### Films with (001) faces that contain antimony and their calculated ionisation energy, electron affinity and surface energy

Calculations with PBE in VASP give the ionisation energy, electron affinity and surface energy listed below for 12 films with (001) faces that contain antimony.

| crystal | crystal structure | film | ionisation energy (eV) | electron affinity (eV) | surface energy (J/m²) |
|---|---|---|---|---|---|
| NaSb(001) | P2_1/c | 11.2 Å | 3.5 | 2.7 | 0.2 |
| CoSbS(001) | P2_13 | 5.8 Å | 4.4 | 4.4 | 0.7 |
| CdSb(001) | Pbca | 4.4 Å | 4.5 | 3.4 | 0.3 |
| ZnSb(001) | Pbca | 12.3 Å | 4.5 | 4.2 | 0.3 |
| PtSb2(001) | Pa-3 | 13.1 Å | 4.6 | 4.5 | 0.7 |
| PdSbTe(001) | P2_13 | 6.6 Å | 4.7 | 4.6 | 0.4 |
| CdSb4(001) | P2_1/c | 13.6 Å | 4.7 | 4.6 | 0.3 |
| KSbS2(001) | C2/c | 8.9 Å | 4.7 | 3.2 | 0.1 |
| PdSbS(001) | P2_13 | 12.5 Å | 4.8 | 4.8 | 0.4 |
| KSbSe2(001) | P2/c | 6.3 Å | 4.8 | 3.8 | 0.1 |
| SrLiSbS3(001) | P2_1/c | 12.1 Å | 5.0 | 3.2 | 0.3 |
| GaSb(001) | Pa-3 | 3.8 Å | 5.1 | 3.9 | 0.2 |

On the whole, a larger electron affinity goes together with a higher surface energy in this table. An exception is found in GaSb(001) and SrLiSbS3(001): although the electron affinity of GaSb(001) is larger (3.9 eV against 3.2 eV), its surface energy is lower than that of SrLiSbS3(001) (0.2 J/m² against 0.3 J/m²).